# Films that contain oxygen: minimum direct gap, ionisation energy and electron affinity

Here we look at 10 films that contain oxygen. The table shows their minimum direct gap, ionisation energy and electron affinity. We calculated these values with PBE+D3, using SIESTA 5.4.2.

| crystal | crystal structure | film | minimum direct gap (eV) | ionisation energy (eV) | electron affinity (eV) |
|---|---|---|---|---|---|
| CdO(110) | zinc blende | 5.4 Å | 0.910 | 5.49 | 4.580 |
| LaSbO4(100) | Pbcn | 8.1 Å | 2.138 | 6.44 | 4.314 |
| La2O3(0001) | P-3m1 | 12.1 Å | 4.127 | 5.48 | 1.425 |
| GeO2(0001) | P3_221 | 7.6 Å | 2.458 | 8.09 | 5.679 |
| MgPbO2(100) | P4/nmm | 6.4 Å | 1.434 | 4.64 | 3.348 |
| ZnSnO3(10-11) | R-3 | 8.9 Å | 1.085 | 6.52 | 5.484 |
| In2O3(0001) | R-3c | 4.8 Å | 1.235 | 5.71 | 4.470 |
| SnSiO4(010) | Cmmm | 6.4 Å | 1.316 | 7.54 | 6.238 |
| SiO2(0001) | P3_121 | 9.1 Å | 3.750 | 8.43 | 4.763 |
| SiGeO4(100) | Cmmm | 12.3 Å | 2.198 | 7.93 | 5.729 |

There is a tendency in the table. Crystals with a higher ionisation energy generally show a larger electron affinity. It holds for most crystals, but not necessarily for all. Take SiO2(0001) and SnSiO4(010) as a counterexample. Their ionisation energy values are 8.43 eV and 7.54 eV. Their electron affinity values are 4.763 eV and 6.238 eV. So SiO2(0001) has the higher ionisation energy, but its electron affinity is smaller. Likewise, LaSbO4(100) and CdO(110) do not fit the tendency. The ionisation energy of LaSbO4(100), 6.44 eV, is higher than the 5.49 eV of CdO(110). Even so, LaSbO4(100) has the smaller electron affinity. Its value is 4.314 eV, while CdO(110) has 4.580 eV. The ionisation energy hardly differs between CdO(110) (5.49 eV) and La2O3(0001) (5.48 eV). The electron affinity differs clearly: 4.580 eV for CdO(110), 1.425 eV for La2O3(0001).